Below are minimum direct gap and ionisation energy for 10 films with (010) faces. All numbers come from PBEsol calculations run in Quantum ESPRESSO. Geometries come from an earlier relaxation with PBE.

\begin{tabular}{lrrrr}
\hline
crystal & crystal structure & film & minimum direct gap (eV) & ionisation energy (eV) \\
\hline
MgHf2O5(010) & Cmcm & 10.4 Å & 3.5 & 7.1 \\
Al2O3(010) & Pnnm & 19.4 Å & 3.2 & 7.4 \\
SiGeO4(010) & Cmmm & 6.2 Å & 2.3 & 8.0 \\
ZrHfSeO3(010) & – & 10 Å, Se at the surface & 2.2 & 6.5 \\
ZrO2(010) & P2\_1/c & 10.5 Å & 2.1 & 3.7 \\
MgSiAs2(010) & Pna2\_1 & 12.6 Å & 1.5 & 5.3 \\
LiSbSe2(010) & Cm & 11.4 Å & 0.6 & 5.0 \\
Ga3SbP2(010) & Imm2 & 18.2 Å & 0.6 & 4.6 \\
ZnHg2Te3(010) & Imm2 & 13.8 Å & 0.5 & 5.0 \\
GaInN2(010) & Pmc2\_1 & 11.8 Å & 0.5 & 5.2 \\
\hline
\end{tabular}

Sorting by minimum direct gap puts the crystals roughly, but not strictly, in order of rising ionisation energy. Not every pair fits. ZrO2(010) has 2.1 eV for the minimum direct gap and GaInN2(010) has 0.5 eV, but the ionisation energy of ZrO2(010) (3.7 eV) is lower than that of GaInN2(010) (5.2 eV). MgHf2O5(010) is a further exception: its minimum direct gap of 3.5 eV is larger than the 2.3 eV of SiGeO4(010), yet its ionisation energy, 7.1 eV, is lower than that of SiGeO4(010) (8.0 eV). Splitting the table, the 5 crystals that contain oxygen give a mean minimum direct gap of 2.7 eV, and the remaining ones 0.7 eV.